The following table contains calculated values of volume per atom and formation energy for 6 crystals of space group P4mm. The calculations were carried out in UPET with PET-OMat-S. No calculation is needed for the mean atomic mass, since it follows from the formula of each crystal.

```
crystal	mean atomic mass (u)	volume per atom (Å³)	formation energy (eV/atom)
LiSc	25.9	21.8	0.11
Co2Cu2AsP	58.5	12.3	-0.03
Ti2Cu5AgMo2	71.3	14.3	0.08
Ni2Pd2SiGe	71.8	13.3	-0.56
Al3NiRhIr	72.5	13.1	-0.89
Cd3CoCu3Ag	86.8	15.7	0.15
```

In general, the formation energy tends to be higher where the volume per atom is larger. This is a tendency, not a strict rule. The trend does not hold everywhere. Compared with Cd3CoCu3Ag, LiSc has a larger volume per atom (21.8 Å³ against 15.7 Å³), but its formation energy is lower (0.11 eV/atom against 0.15 eV/atom). For LiSc, the volume per atom is largest in the table, at 21.8 Å³. For Co2Cu2AsP, it is smallest, at 12.3 Å³.